**Lattice parameter a and density of crystals with the fcc structure: calculated values**

The lattice parameter a and density of 7 crystals with the fcc structure were obtained from RPBE calculations performed with VASP and are collected in the table.

| crystal | a (Å) | density (g/cm³) |
|---|---|---|
| Cu | 3.68 | 8.47 |
| Cs | 8.06 | 1.69 |
| Pb | 5.10 | 10.38 |
| K | 6.86 | 0.80 |
| Ag | 4.21 | 9.62 |
| Ba | 6.56 | 3.24 |
| La | 5.40 | 5.88 |

The lattice parameter a ranges from 3.68 Å for Cu to 8.06 Å for Cs. A larger lattice parameter a is, in most cases, accompanied by a lower density. Pb goes against this: its lattice parameter a is larger than that of Cu (5.10 Å against 3.68 Å), yet its density is higher (10.38 g/cm³ against 8.47 g/cm³).